Change in volume per atom, distance to the site's neighbours and maximum gap near the Fermi level of point defects in crystals that contain lithium

The table below lists the change in volume per atom, distance to the site's neighbours and maximum gap near the Fermi level of 10 point defects in crystals that contain lithium, calculated with PBEsol in VASP.

| crystal | crystal structure | defect | change in volume (%) | mean distance to neighbours (Å) | max. gap near the Fermi level (eV) |
|---|---|---|---|---|---|
| Li2HfPbSe4 | Pmm2 | Bi-doped, cell of 32 atoms | -1.0 | 2.7924 | 0.5 |
| CaLi4N2 | I4_1/amd | 6.25% Mg | 2.3 | 1.9452 | 0.9 |
| LiAl4Cu3O8 | C2 | Pb-doped, cell of 32 atoms | 4.1 | 2.3900 | 1.6 |
| LiNbO3 | R3c | Mo-doped, cell of 40 atoms | -0.4 | 1.9554 | 2.5 |
| NaLiGeTeO6 | R3 | In-doped, cell of 40 atoms | 3.0 | 2.1415 | 2.7 |
| Li7TaO6 | R3 | 16.7% N | 2.6 | 2.0661 | 2.9 |
| LiH2BrO | Cmcm | 25% Te | 4.3 | 2.4312 | 2.9 |
| LiNbF6 | R-3 | 4.17% O | -0.7 | 1.9939 | 3.2 |
| Li8HfO6 | R-3 | 8.33% N | 1.4 | 2.1054 | 3.9 |
| LiBr | rock salt | Cl-doped, cell of 32 atoms | -1.1 | 2.6150 | 5.0 |

The change in volume per atom and the distance to the site's neighbours vary largely independently of each other across the table. Bi-doped Li2HfPbSe4 has the largest distance to the site's neighbours in the table, at 2.7924 Å, and CaLi4N2 with 6.25% Mg the smallest, at 1.9452 Å.